Below are calculated maximum zone-centre phonon frequency without LO shift and mean nearest-neighbour distance for 14 crystals that contain iridium. Method: PBE, program: VASP.

| crystal | max. phonon at Γ, no LO shift (cm⁻¹) | mean nearest-neighbour distance (Å) |
|---|---|---|
| TiZnIr2 (Heusler) | 237.68 | 2.6532 |
| PtIrSi2 (Pmc2_1) | 434.79 | 2.4215 |
| IrSe2 (Pa-3) | 225.25 | 2.5201 |
| AlCoNiIr (F-43m) | 323.84 | 2.5342 |
| IrSnO4 (Cmmm) | 727.25 | 2.0253 |
| Cu2Ir (I4/mmm) | 226.02 | 2.6008 |
| CuIr2 (I4/mmm) | 218.49 | 2.6715 |
| IrTe2 (CdI2 type) | 164.46 | 2.6765 |
| RhIrO4 (Cmmm) | 717.73 | 1.9721 |
| PtIrWMo (Pmm2) | 228.77 | 2.7533 |
| PtIrO4 (P-42_1m) | 727.68 | 1.9924 |
| Ir3RuO8 (R-3) | 668.06 | 2.0056 |
| Cu2Ir (CdI2 type) | 237.63 | 2.5856 |
| YIr2Si2 (I4/mmm) | 481.06 | 2.5545 |

As a rule, though with exceptions, the maximum zone-centre phonon frequency without LO shift is lower where the mean nearest-neighbour distance is larger. TiZnIr2 and IrSe2 go against this. TiZnIr2 has the larger mean nearest-neighbour distance of the two (2.6532 Å against 2.5201 Å), yet its maximum zone-centre phonon frequency without LO shift is higher: 237.68 cm⁻¹ against 225.25 cm⁻¹. Mean maximum zone-centre phonon frequency without LO shift: 710.18 cm⁻¹ for the 4 crystals that contain oxygen, 277.80 cm⁻¹ for all others.